# Crystals that contain yttrium: longitudinal speed of sound, density and shear modulus

We calculated the longitudinal speed of sound, density and shear modulus of 12 crystals that contain yttrium with MACE-MPA-0. The calculations were run in MACE 0.3.16. The results are in the table.

| crystal | longitudinal speed of sound (km/s) | density (g/cm³) | shear modulus (GPa) |
|---|---|---|---|
| YPdBi (half-Heusler) | 3.6 | 8.8 | 31 |
| YTaO4 (Pbcn) | 6.2 | 7.1 | 79 |
| Y2FeCo3B4 (C222) | 6.7 | 6.3 | 104 |
| LuY2ScO6 (R3) | 6.3 | 6.0 | 70 |
| Y3Sb2P (Immm) | 4.8 | 5.5 | 42 |
| YInCu2O4 (C2/m) | 5.4 | 5.4 | 32 |
| YGaO3 (P6_3/mmc) | 6.8 | 5.4 | 69 |
| YAlN2 (P4/mmm) | 8.1 | 4.9 | 111 |
| YSc3AlN5 (R3m) | 8.9 | 4.6 | 132 |
| YSc5N6 (Pmmm) | 9.2 | 4.5 | 152 |
| Y2Al5In (I4/mmm) | 5.6 | 4.4 | 50 |
| YAsO3 (R3m) | 5.0 | 3.9 | 22 |

There is a trend in the table. Crystals with a higher shear modulus tend to have a higher longitudinal speed of sound. Compare YTaO4 with YGaO3. The shear modulus is higher for YTaO4 (79 GPa) than for YGaO3 (69 GPa). But the longitudinal speed of sound of YTaO4 (6.2 km/s) is lower than that of YGaO3 (6.8 km/s). Of the crystals in the table, 3 contain nitrogen. On average, their longitudinal speed of sound is 8.7 km/s. For the remaining ones it is 5.6 km/s.

These calculations do not show whether all of these crystals can be made. Some of them exist only on paper.